r2SCAN calculations in VASP 6.6.1 gave the product of resistivity and mean free path and density of states near the Fermi level listed here for 11 crystals that contain titanium.

<table>
<tr><th>crystal</th><th>structure</th><th>resistivity × mean free path (×10⁻¹⁶ Ω m²)</th><th>DOS within 0.2 eV of the Fermi level (states/eV per atom)</th></tr>
<tr><td>TiRu</td><td>CsCl type</td><td>16.79</td><td>0.2</td></tr>
<tr><td>TiWC2</td><td>P-4m2</td><td>11.65</td><td>0.4</td></tr>
<tr><td>TiN</td><td>rock salt</td><td>6.02</td><td>0.4</td></tr>
<tr><td>Ti2VCN2</td><td>P3m1</td><td>9.40</td><td>0.4</td></tr>
<tr><td>HfTiPC</td><td>P3m1</td><td>13.93</td><td>0.5</td></tr>
<tr><td>TiH2</td><td>fluorite</td><td>11.00</td><td>0.6</td></tr>
<tr><td>Ti2AlPt</td><td>P3m1</td><td>14.32</td><td>0.7</td></tr>
<tr><td>Ti2CuRu</td><td>P4mm</td><td>10.22</td><td>0.9</td></tr>
<tr><td>Ti3Al</td><td>Cu3Au type</td><td>12.24</td><td>1.0</td></tr>
<tr><td>Ti3In</td><td>Cu3Au type</td><td>13.79</td><td>1.0</td></tr>
<tr><td>TiTaNb2</td><td>Heusler</td><td>4.13</td><td>1.8</td></tr>
</table>

Of all entries, TiRu has the largest product of resistivity and mean free path (16.79 ×10⁻¹⁶ Ω m²) and TiTaNb2 the smallest product of resistivity and mean free path (4.13 ×10⁻¹⁶ Ω m²). There is no clear link between product of resistivity and mean free path and density of states near the Fermi level here.